The bulk moduli below were calculated for 12 crystals of space group P6_3/mmc with PBEsol, using the unnamed code. The mean atomic mass is not a calculated result. It follows from the formula.

```
crystal	mean atomic mass (u)	bulk modulus (GPa)
Pt	195.1	280
Mo	96.0	251
TiS	40.0	152
Zr2AlN	55.9	151
TePt	161.3	137
RhBi	155.9	132
MgO	20.2	130
PtBi	202.0	122
PdBi	157.7	106
SnAu	157.8	89
LaF	79.0	69
Mg2Sn	55.8	46
```

The highest bulk modulus belongs to Pt (280 GPa), the lowest to Mg2Sn (46 GPa). Here mean atomic mass says little about bulk modulus. For Zr2AlN and Mg2Sn, mean atomic mass is nearly equal (55.9 u against 55.8 u), while bulk modulus differs clearly (151 GPa against 46 GPa).